# Mean nearest-neighbour distance and maximum zone-centre phonon frequency without LO shift across a set of crystals of three elements

We calculated the mean nearest-neighbour distance and maximum zone-centre phonon frequency without LO shift of 9 crystals of three elements with PET-OMat-S+D3(BJ), running the calculations in UPET. The table gathers the results. One column needs no calculation at all: the mean atomic mass comes straight from the formula.

```
crystal,mean atomic mass (u),mean nearest-neighbour distance (Å),"max. phonon at Γ, no LO shift (cm⁻¹)"
ZrSi5N8 (I-4),24.6,1.757,962.87
Na2CaSe2 (Ibam),48.8,2.800,280.05
Sr2PdO3 (Immm),54.9,2.174,624.38
MgGeAs2 (Pna2_1),61.7,2.472,299.83
HfWO5 (I4mm),63.2,1.890,1002.96
Na2CdSe2 (Ibam),63.3,2.747,204.49
TaNb2P3 (Cm),76.6,2.515,424.74
TaNbP2 (Pc),84.0,2.513,418.42
SbSeBr (Pnma),93.5,2.760,212.74
```

In this table, mean nearest-neighbour distance and maximum zone-centre phonon frequency without LO shift tend to pull against each other, with a larger mean nearest-neighbour distance in most cases pairing with a lower maximum zone-centre phonon frequency without LO shift. Not every pair follows this rule. Na2CaSe2 has a larger mean nearest-neighbour distance than Na2CdSe2 (2.800 Å against 2.747 Å), yet its maximum zone-centre phonon frequency without LO shift is higher: 280.05 cm⁻¹ against 204.49 cm⁻¹. For maximum zone-centre phonon frequency without LO shift, the table runs from 204.49 cm⁻¹ for Na2CdSe2 up to 1002.96 cm⁻¹ for HfWO5. If we take only the crystals that contain selenium, there are 3 of them, and their mean maximum zone-centre phonon frequency without LO shift is 232.43 cm⁻¹. The remaining ones come to 622.20 cm⁻¹.